In this section we look at 8 point defects in crystals that contain molybdenum, whose substitution energy and change in volume per atom were calculated with PBEsol in VASP 6.6.1 and are given in the table below.

```
crystal	crystal structure	defect	substitution energy (eV)	change in volume (%)
MoSiSn	P3_212	Bi-doped, cell of 27 atoms	1.829	1.44
Mo3Sb7	Im-3m	Ge-doped, cell of 40 atoms	0.535	-0.61
TaMoN	P4/nmm	V-doped, cell of 24 atoms	0.445	-1.18
AlMoGe	P3_212	Ga-doped, cell of 27 atoms	0.314	0.15
TiTa2MoC2	P3m1	Nb-doped, cell of 24 atoms	0.109	0.63
WMoO6	P4/nmm	Nb-doped, cell of 32 atoms	-0.012	1.04
NbCuWMo	F-43m	Co-doped, cell of 32 atoms	-0.628	-0.27
MoPb2	P6_422	Sn-doped, cell of 27 atoms	-0.769	-0.58
```

Comparing the substitution energy with the change in volume per atom, we find no clear pattern connecting the two for these crystals. Of the crystals in the table, Bi-doped MoSiSn has the largest change in volume per atom, 1.44 %, and V-doped TaMoN the smallest, -1.18 %. We treat the defects as neutral, with energies that refer to exchanging atoms with the pure elements.